# Density, lattice parameter c and mean nearest-neighbour distance of crystals of space group P422 that contain copper

Below are the density, lattice parameter c and mean nearest-neighbour distance of 10 crystals of space group P422 that contain copper. All values come from PBEsol calculations run in VASP.

```
crystal     density (g/cm³)   c (Å)  mean nearest-neighbour distance (Å)
TiAl8NiCu2            4.120  4.9431                                 2.51
TiAl8CoCu2            4.150  4.8761                                 2.50
Al8CoCu2Rh            4.856  4.9328                                 2.47
In8CoCuPd2            8.991  5.4463                                 2.73
CoCuW8Si2            16.123  4.8800                                 2.49
Al8Cu2PtIr            6.680  4.9377                                 2.54
In8Cu2AgAu            9.133  5.4196                                 2.82
TiAl8Cu2Rh            4.411  4.9472                                 2.52
In8NiCuAg2            8.619  5.4389                                 2.78
Zn2Al8NiCu            4.352  4.8328                                 2.50
```

At 5.4463 Å, the lattice parameter c of In8CoCuPd2 is the largest in the table. The smallest is that of Zn2Al8NiCu, at 4.8328 Å. Across the table, the lattice parameter c tends to be larger in crystals whose mean nearest-neighbour distance is larger. Zn2Al8NiCu and Al8CoCu2Rh go against this tendency. The mean nearest-neighbour distance of Zn2Al8NiCu is larger (2.50 Å against 2.47 Å), yet its lattice parameter c is smaller: 4.8328 Å against 4.9328 Å. The 3 crystals that contain indium have a mean lattice parameter c of 5.4349 Å, the others one of 4.9071 Å.